Values of distance to the site's neighbours, change in volume per atom and substitution energy for magnesium-doped crystals

For 6 magnesium-doped crystals, the table gives the distance to the site's neighbours, change in volume per atom and substitution energy as calculated with r2SCAN in VASP 6.6.1.

| crystal | crystal structure | defect | mean distance to neighbours (Å) | change in volume (%) | substitution energy (eV) |
|---|---|---|---|---|---|
| LuInAu2 | Heusler | Mg-doped, cell of 32 atoms | 2.86 | -0.361 | -0.53 |
| AlNi | CsCl type | Mg-doped, cell of 32 atoms | 2.54 | 0.873 | 2.14 |
| CdGeP2 | I-42d | Mg-doped, cell of 32 atoms | 2.53 | -0.292 | -0.97 |
| CaCuP | P6_3/mmc | Mg-doped, cell of 24 atoms | 2.41 | 2.709 | 1.14 |
| TiWC | P3m1 | Mg-doped, cell of 27 atoms | 2.22 | 0.415 | 2.59 |
| CdO | rock salt | Mg-doped, cell of 32 atoms | 2.21 | -1.627 | -2.98 |

Crystals with a larger change in volume per atom tend to have a higher substitution energy as well. An exception is Mg-doped CaCuP: its change in volume per atom is larger than that of Mg-doped TiWC (2.709 % against 0.415 %), yet its substitution energy is lower (1.14 eV against 2.59 eV). The defects are neutral, and their energies refer to atoms exchanged with the pure elements.